The table lists minimum direct gap, longitudinal speed of sound, shear modulus and volume per atom for 9 crystals of two elements. All values were calculated with LDA in CP2K.

| crystal | minimum direct gap (eV) | longitudinal speed of sound (km/s) | shear modulus (GPa) | volume per atom (Å³) |
|---|---|---|---|---|
| Si7Ge (P-43m) | 0.4 | 8.00 | 64.93 | 19.811 |
| SiGe (Pmm2) | 0.5 | 6.43 | 61.69 | 20.606 |
| Ca2Ge (antifluorite) | 0.5 | 5.09 | 25.77 | 29.559 |
| ZnTe (zinc blende) | 1.4 | 3.93 | 26.35 | 27.340 |
| AsI3 (P-31m) | 1.9 | 2.06 | 6.50 | 35.610 |
| Cs2Te (antifluorite) | 2.3 | 2.15 | 3.53 | 54.557 |
| ScN (zinc blende) | 2.3 | 7.89 | 45.82 | 13.850 |
| CdCl2 (Pnnm) | 2.6 | 3.81 | 13.50 | 23.470 |
| AlN (zinc blende) | 4.6 | 10.57 | 128.12 | 10.167 |

Crystals with a higher shear modulus tend to have a higher longitudinal speed of sound. One exception is SiGe. Its shear modulus is higher than that of ScN, 61.69 GPa against 45.82 GPa. Yet its longitudinal speed of sound is lower, 6.43 km/s against 7.89 km/s.